# Crystals of space group Imm2 that contain sulfur: Debye temperature and Young's modulus

Below are 14 crystals of space group Imm2 that contain sulfur. Their Debye temperature and Young's modulus were calculated with PET-OMAD-S. The program was UPET.

| crystal | elastic Debye temperature (K) | Young's modulus (GPa) |
|---|---|---|
| Hg3TeSeS | 131.09 | 31.77 |
| Hg5Te4S | 132.65 | 34.31 |
| Hg3SeS2 | 152.71 | 39.44 |
| Cd2HgSe2S | 170.66 | 40.23 |
| Cd2HgSeS2 | 178.01 | 41.09 |
| Cd3SeS2 | 195.00 | 41.75 |
| ZnCd2S3 | 253.82 | 58.56 |
| Zn3TeSeS | 263.40 | 69.29 |
| Zn5TeSe3S | 270.42 | 72.96 |
| Zn7Se6S | 280.09 | 75.48 |
| Mg3SeS2 | 288.23 | 42.00 |
| Zn3SeS2 | 317.58 | 82.04 |
| ZrHfSi2SeS | 425.44 | 193.09 |
| TaNbCS | 526.09 | 354.41 |

- As a rule, a higher Young's modulus goes with a higher Debye temperature in this table.
- Compare Zn3TeSeS with Mg3SeS2. Zn3TeSeS has a Young's modulus of 69.29 GPa, Mg3SeS2 one of 42.00 GPa. Still, Zn3TeSeS has a lower Debye temperature, with 263.40 K against 288.23 K.
- The Young's modulus falls steadily in the series Zn3SeS2 82.04 GPa, Cd3SeS2 41.75 GPa, Hg3SeS2 39.44 GPa. Here one element is replaced by heavier members of its group.
- The highest Young's modulus in the table belongs to TaNbCS, at 354.41 GPa. The lowest belongs to Hg3TeSeS, at 31.77 GPa.